### Results for point defects in crystals that contain zinc: outward shift of the neighbours, maximum shift of a host atom and defect formation energy

The following table holds calculated outward shift of the neighbours, maximum shift of a host atom and defect formation energy for 9 point defects in crystals that contain zinc. The calculations used PBE and were run in GPAW.

| crystal | crystal structure | defect | mean outward shift of neighbours (Å) | max. shift of a host atom (Å) | defect formation energy (eV) |
|---|---|---|---|---|---|
| ZnCo2S4 | spinel | Co vacancy, cell of 27 atoms | 0.07 | 0.14 | 3.245 |
| CdZnS2 | Pm | Zn-on-S antisite (site 5 of 6), cell of 24 atoms | 0.11 | 0.13 | 3.966 |
| ZnAg | CsCl type | Ag vacancy, cell of 31 atoms | -0.16 | 0.16 | 0.548 |
| ZnGeP2 | I-42d | P-on-Ge antisite, cell of 32 atoms | -0.04 | 0.05 | 1.285 |
| Cu2ZnSnSe4 | I-4 | Cu vacancy (site 2 of 2), cell of 31 atoms | -0.08 | 0.08 | 0.497 |
| LiZn3 | P6_3/mmc | Zn vacancy, cell of 23 atoms | -0.02 | 0.13 | 0.852 |
| ZnS | P6_3mc | S vacancy (site 2 of 2), +2.4% biaxial strain in the (0001) plane, cell of 31 atoms | -0.09 | 0.66 | 3.646 |
| ZnAl2S4 | spinel | Zn vacancy, cell of 27 atoms | 0.03 | 0.03 | 3.710 |
| Zn2SeS | R3m | Zn-on-S antisite, cell of 28 atoms | 0.14 | 0.23 | 4.540 |

The highest defect formation energy in the table belongs to the Zn-on-S antisite in Zn2SeS, the lowest defect formation energy to the Cu vacancy in Cu2ZnSnSe4. A larger outward shift of the neighbours is, for the most part, accompanied by a higher defect formation energy. The Zn vacancy in LiZn3 and the S vacancy in ZnS depart from this pattern. The outward shift of the neighbours is larger for the Zn vacancy in LiZn3 (-0.02 Å) than for the S vacancy in ZnS (-0.09 Å), yet the defect formation energy of the Zn vacancy in LiZn3, at 0.852 eV, is lower than the 3.646 eV found for the S vacancy in ZnS. The defects carry no charge, and atoms removed or added are exchanged with the pure elements.